For 13 crystals that contain lanthanum, Fermi velocity and density of states near the Fermi level were calculated with PBEsol in FLEUR, and the table gives the results. The structures used here had been relaxed with r2SCAN.

| crystal | mean Fermi velocity (×10⁵ m/s) | DOS within 0.2 eV of the Fermi level (states/eV per atom) |
|---|---|---|
| La2CuAg (P4/mmm) | 3.6 | 1.062 |
| LaPd (Cmcm) | 4.9 | 0.767 |
| LaZrN2 (R-3m) | 7.2 | 0.275 |
| LaIn3 (Cu3Au type) | 5.9 | 0.540 |
| LaInAg2 (Heusler) | 6.1 | 0.418 |
| LaCd2 (P6/mmm) | 4.8 | 0.787 |
| LaSe (rock salt) | 6.4 | 0.645 |
| LaTe (rock salt) | 6.0 | 0.740 |
| LaAu (Cmcm) | 4.4 | 0.748 |
| LaMg3 (Fm-3m) | 5.3 | 0.538 |
| La3In (Cu3Au type) | 2.8 | 1.491 |
| LaNi2Si (R-3m) | 4.2 | 0.719 |
| LaI (NiAs type) | 3.5 | 0.595 |

Where the Fermi velocity is higher, the density of states near the Fermi level is mostly lower. An exception is LaPd. Its Fermi velocity, 4.9 ×10⁵ m/s, is higher than that of LaI, 3.5 ×10⁵ m/s, but its density of states near the Fermi level, 0.767 states/eV per atom, is higher than the 0.595 states/eV per atom of LaI.

LaSe and LaMg3 are also an exception: LaSe has the higher Fermi velocity (6.4 ×10⁵ m/s against 5.3 ×10⁵ m/s), yet its density of states near the Fermi level is higher (0.645 states/eV per atom against 0.538 states/eV per atom). At the ends of the density of states near the Fermi level range stand LaZrN2, with 0.275 states/eV per atom, and La3In, with 1.491 states/eV per atom.